### Crystals of space group P4/mmm: shear modulus and c-axis Drude plasma energy

The table below lists the shear modulus and c-axis Drude plasma energy of 12 crystals of space group P4/mmm. All values were calculated with PBEsol using GPAW.

| crystal | shear modulus (GPa) | c-axis Drude plasma energy (eV) |
|---|---|---|
| Cu2RuMo | 76 | 2.6 |
| Al2NiRu | 107 | 4.5 |
| TaPt | 129 | 6.3 |
| HfTiCN | 201 | 6.1 |
| AgPd | 48 | 6.5 |
| ZrHfSiC | 95 | 2.7 |
| Ru2SiGe | 101 | 5.3 |
| TiGa | 75 | 4.3 |
| Al2Ir | 75 | 5.4 |
| AgAu | 36 | 8.3 |
| TaAlCo2 | 100 | 5.6 |
| HfTiC2 | 186 | 3.6 |

No clear connection between the shear modulus and the c-axis Drude plasma energy can be seen among the crystals listed.